Using the unnamed code at the PBEsol level, we calculated the minimum direct gap and mean nearest-neighbour distance of 13 crystals of space group Pmm2. The results are tabulated below.

| crystal | minimum direct gap (eV) | mean nearest-neighbour distance (Å) |
|---|---|---|
| Al2In2P3N | 0.2 | 2.205 |
| CaZr2PbS6 | 0.8 | 2.508 |
| ZnCdSeS | 0.9 | 2.418 |
| ZrHf2GeO8 | 1.1 | 2.004 |
| CdPbSeS | 1.3 | 2.642 |
| MgZn5Se6 | 1.4 | 2.449 |
| Al2GaInP4 | 1.5 | 2.382 |
| Al2GaInN4 | 1.7 | 1.938 |
| ZrTiGe2O6 | 2.1 | 1.944 |
| ZrSnPb2O6 | 2.4 | 2.126 |
| ZrHf2Pb3O9 | 2.6 | 2.131 |
| Cs2Ba2Br3Cl3 | 4.2 | 3.130 |
| ZrHf3O8 | 4.5 | 2.064 |

The minimum direct gap does not appear to follow the mean nearest-neighbour distance in any consistent way here. Of the crystals listed, Cs2Ba2Br3Cl3 has the largest mean nearest-neighbour distance (3.130 Å) and Al2GaInN4 the smallest (1.938 Å).